This memo covers 9 copper vacancies. For each one the table gives the maximum shift of a host atom, defect formation energy and outward shift of the neighbours, calculated with PBEsol in the unnamed plane-wave code.

<table>
<tr><th>crystal</th><th>crystal structure</th><th>defect</th><th>max. shift of a host atom (Å)</th><th>defect formation energy (eV)</th><th>mean outward shift of neighbours (Å)</th></tr>
<tr><td>ThCu2H2</td><td>P6/mmm</td><td>Cu vacancy, cell of 29 atoms</td><td>0.2</td><td>0.812</td><td>0.2</td></tr>
<tr><td>InCu3O2</td><td>R-3m</td><td>Cu vacancy, cell of 23 atoms</td><td>0.3</td><td>0.129</td><td>0.0</td></tr>
<tr><td>TaCu3Se4</td><td>P-43m</td><td>Cu vacancy, cell of 31 atoms</td><td>0.0</td><td>1.099</td><td>0.0</td></tr>
<tr><td>GaCu6Sn</td><td>P-6m2</td><td>Cu vacancy (site 2 of 2), cell of 23 atoms</td><td>0.1</td><td>0.619</td><td>0.0</td></tr>
<tr><td>CuPd3</td><td>I4/mmm</td><td>Cu vacancy, cell of 31 atoms</td><td>0.0</td><td>1.600</td><td>0.0</td></tr>
<tr><td>Ni2Cu7</td><td>P-31m</td><td>Cu vacancy (next to 10 Cu and 2 Ni), cell of 26 atoms</td><td>0.0</td><td>1.349</td><td>0.0</td></tr>
<tr><td>AlCu</td><td>C2/m</td><td>Cu vacancy (site 3 of 3), cell of 29 atoms</td><td>0.1</td><td>0.866</td><td>0.0</td></tr>
<tr><td>In3Cu8Sn</td><td>R3m</td><td>Cu vacancy (site 1 of 4), cell of 35 atoms</td><td>0.1</td><td>0.863</td><td>0.0</td></tr>
<tr><td>Al4CuPt3</td><td>R3</td><td>Cu vacancy, cell of 31 atoms</td><td>0.1</td><td>0.261</td><td>-0.1</td></tr>
</table>

- The defect formation energy ranges from 0.129 eV for the Cu vacancy in InCu3O2 to 1.600 eV for the Cu vacancy in CuPd3.
- The data show an inverse link between maximum shift of a host atom and defect formation energy, although some crystals may not follow it.
- One exception is the Cu vacancy in ThCu2H2: its maximum shift of a host atom is larger than that of the Cu vacancy in Al4CuPt3 (0.2 Å against 0.1 Å), yet its defect formation energy is higher (0.812 eV against 0.261 eV).